## Table of band gaps for crystals of space group P4/mmm that contain oxygen

Listed here are 8 crystals of space group P4/mmm that contain oxygen with their band gaps, calculated at the LDA level using Elk 10.4.9. The geometry of each crystal comes from a prior relaxation with PBE. The mean atomic mass follows directly from the formula and does not depend on the calculations.

| crystal | mean atomic mass (u) | band gap (eV) |
|---|---|---|
| YPbPO | 86 | 0.000 |
| CaCuO2 | 34 | 0.000 |
| InAuO | 109 | 0.000 |
| LiGaO2 | 27 | 0.679 |
| SrSc2HfO6 | 45 | 1.578 |
| ZrTiPb2O6 | 65 | 1.628 |
| BaSrTi2O6 | 42 | 1.692 |
| Ba2TiSnO6 | 54 | 1.700 |

Averaged over the 3 crystals that contain titanium, the band gap is 1.673 eV. For the rest of the table, the mean is 0.451 eV. Sorting the crystals by band gap does not bring their mean atomic masses into any recognizable pattern. Calculations of this kind do not show whether all of these crystals can be made, and some of them exist only on paper.